Effective electron masses across crystals that contain nitrogen

Calculations with r2SCAN in VASP 6.6.1 supplied the effective electron masses for the 12 crystals that contain nitrogen listed here. The crystal structures used here had previously been relaxed with PBEsol. The mean atomic mass in the table is not a result of the calculations. It follows directly from the chemical formula.

| crystal | mean atomic mass (u) | electron mass (mₑ) |
|---|---|---|
| YSc2Al3N6 (Cm) | 28.7 | 0.367 |
| Ge3N4 (P6_3/m) | 39.1 | 0.246 |
| Sn3N4 (P6_3/m) | 58.9 | 0.109 |
| YSc2Ga3N6 (Cm) | 39.3 | 0.447 |
| ScInN2 (I-42d) | 46.9 | 0.461 |
| Ti3Si3N8 (P-6) | 24.3 | 1.180 |
| Sc3In2N5 (C2/m) | 43.5 | 0.529 |
| Al3In2BN6 (Cm) | 33.8 | 0.267 |
| Y2GaBN4 (Pm) | 39.3 | 0.920 |
| HfSi4GeN8 (I-4) | 34.0 | 0.490 |
| Hf3Si3N8 (P-6) | 52.3 | 0.437 |
| Si3Ge3N8 (Pm) | 29.6 | 0.359 |

In this table, the effective electron mass and the mean atomic mass show no clear relation to each other. Among these crystals, Ti3Si3N8 has the largest effective electron mass, at 1.180 mₑ, and Sn3N4 the smallest, at 0.109 mₑ.